VASP calculations at the SCAN+rVV10 level were carried out for 8 crystals of space group P6_3/mmc, and the resulting volume per atom, density and band gap are tabulated below. The mean atomic mass given in the table is derived from the formula, not from the calculations.

| crystal | volume per atom (Å³) | density (g/cm³) | mean atomic mass (u) | band gap (eV) |
|---|---|---|---|---|
| TiAg3 | 16.872 | 9.14 | 93 | 0.0 |
| MoC | 10.355 | 8.66 | 54 | 0.0 |
| Ti3Ag | 16.724 | 6.24 | 63 | 0.0 |
| LaN | 21.226 | 5.98 | 76 | 0.6 |
| CdSe | 27.096 | 5.86 | 96 | 0.6 |
| BaO | 24.504 | 5.20 | 77 | 2.4 |
| YN | 17.016 | 5.02 | 51 | 1.1 |
| BN | 8.763 | 2.35 | 12 | 4.7 |

- Where the mean atomic mass is higher, the volume per atom is, as a rule, larger too.
- An exception is formed by TiAg3 and LaN: the mean atomic mass of TiAg3 (93 u) is higher than that of LaN (76 u), yet its volume per atom (16.872 Å³) is smaller than that of LaN (21.226 Å³).
- Also inconsistent with the tendency are the values for Ti3Ag and YN. The volume per atom of Ti3Ag is smaller (16.724 Å³ against 17.016 Å³), even though Ti3Ag has the higher mean atomic mass (63 u against 51 u).
- Of all entries, the volume per atom is largest for CdSe (27.096 Å³) and smallest for BN (8.763 Å³).